Calculated Young's modulus, mean nearest-neighbour distance and elastic constant C12 for crystals of space group P4/mmm

This table holds calculated Young's modulus, mean nearest-neighbour distance and elastic constant C12 for 15 crystals of space group P4/mmm. The method is revPBE, and the program is SIESTA 5.4.2. The column with the mean atomic mass needs no calculation. The formula fixes it.

| crystal | Young's modulus (GPa) | mean nearest-neighbour distance (Å) | mean atomic mass (u) | C12 (GPa) |
|---|---|---|---|---|
| TiWC2 | 524 | 2.1710 | 64 | 219 |
| ZrHfN2 | 361 | 2.2967 | 74 | 187 |
| TiTaC2 | 516 | 2.2111 | 63 | 179 |
| TiNbC2 | 491 | 2.2113 | 41 | 169 |
| ZrTiC2 | 394 | 2.2764 | 41 | 125 |
| Al2NiCu | 158 | 2.5333 | 44 | 116 |
| Ba2TiPbO6 | 190 | 2.2219 | 63 | 62 |
| ScInN2 | 266 | 2.3192 | 47 | 56 |
| ReWO6 | 320 | 1.8931 | 58 | 46 |
| Al2Ir | 183 | 2.5729 | 82 | 34 |
| Al2Ru | 181 | 2.5641 | 52 | 32 |
| Al2Rh | 160 | 2.5667 | 52 | 31 |
| Al2Pt | 119 | 2.6029 | 83 | 31 |
| CsHg4As3 | 22 | 2.9275 | 145 | 27 |
| NbSF2 | 116 | 2.1372 | 41 | 18 |

The Young's modulus ranges from 22 GPa for CsHg4As3 up to 524 GPa for TiWC2. Crystals with a higher elastic constant C12 mostly have a higher Young's modulus too.

Compare Al2NiCu and ReWO6. The elastic constant C12 of Al2NiCu is higher, 116 GPa against 46 GPa, but its Young's modulus is lower: 158 GPa against 320 GPa. Averaged over the 4 crystals that contain carbon, the Young's modulus is 481 GPa. Over the remaining ones it is 189 GPa.